Results for point defects in crystals that contain cobalt: density of states near the Fermi level and maximum atomic spin moment

We calculated the density of states near the Fermi level and maximum atomic spin moment of 9 point defects in crystals that contain cobalt with RPBE, using VASP, and the results are given below. The structures had been relaxed beforehand with PBEsol.

| crystal | crystal structure | defect | DOS within 0.4 eV of the Fermi level (states/eV per atom) | max. spin moment of an atom (μB) |
|---|---|---|---|---|
| Mn2CoIrGe2 | P-6m2 | Ru-doped, cell of 36 atoms | 0.7 | 2.9 |
| CoO | R-3m | Cr-doped, cell of 28 atoms | 0.8 | 2.7 |
| Al4CoNiPt2 | Amm2 | 25% Cu, +1.5% biaxial strain in the (001) plane | 0.4 | 0.5 |
| Co | fcc | C interstitial, cell of 28 atoms | 1.1 | 1.7 |
| CoNiRu2 | Pmmm | 25% Fe | 1.3 | 2.4 |
| HfCo2 | cubic Laves | Ni-doped, cell of 24 atoms | 1.2 | 0.6 |
| FeCoB | Ima2 | 25% C | 0.8 | 2.0 |
| Fe8Co3Ni | Pm-3m | Ni-on-Co antisite, cell of 24 atoms | 0.9 | 2.7 |
| Fe5Co2Ni3 | P2/m | 10% Pt | 0.9 | 2.7 |

For density of states near the Fermi level, the extremes were CoNiRu2 with 25% Fe at 1.3 states/eV per atom and Al4CoNiPt2 with 25% Cu at 0.4 states/eV per atom. The maximum atomic spin moment and the density of states near the Fermi level did not appear to be related in any clear way here.